Table of lattice parameter a and density for crystals of space group P3m1 that contain antimony

Calculated lattice parameter a and density of 12 crystals of space group P3m1 that contain antimony. Method PET-MAD-S 1.6+D3(BJ), program UPET. The mean atomic mass is not a calculated result. It follows from the formula.

| crystal | mean atomic mass (u) | a (Å) | density (g/cm³) |
|---|---|---|---|
| AlIn2Sb3 | 103.65 | 4.512 | 5.289 |
| YGaSb2 | 100.54 | 4.497 | 4.810 |
| InAlSb2 | 96.33 | 4.452 | 5.061 |
| GaInSb2 | 107.02 | 4.441 | 5.654 |
| AlIn2Sb2As | 95.84 | 4.408 | 5.235 |
| Mg3SbP | 45.13 | 4.327 | 3.383 |
| In4SbAs2P | 95.23 | 4.310 | 5.489 |
| SbTeI | 125.42 | 4.263 | 5.773 |
| Sb2Te2S | 106.16 | 4.147 | 5.948 |
| Al2SbP | 51.67 | 4.079 | 3.509 |
| InBSbP | 69.59 | 3.865 | 5.390 |
| CuSbPCl | 62.93 | 3.676 | 5.015 |

Crystals with a higher mean atomic mass mostly have a higher density. An exception is YGaSb2: its mean atomic mass is higher than that of InBSbP (100.54 u against 69.59 u), yet its density is lower (4.810 g/cm³ against 5.390 g/cm³).

YGaSb2 is less dense than InBSbP despite its heavier atoms, because they take up more room: 34.71 Å³ per atom against 21.44 Å³. Density is highest for Sb2Te2S (5.948 g/cm³) and lowest for Mg3SbP (3.383 g/cm³).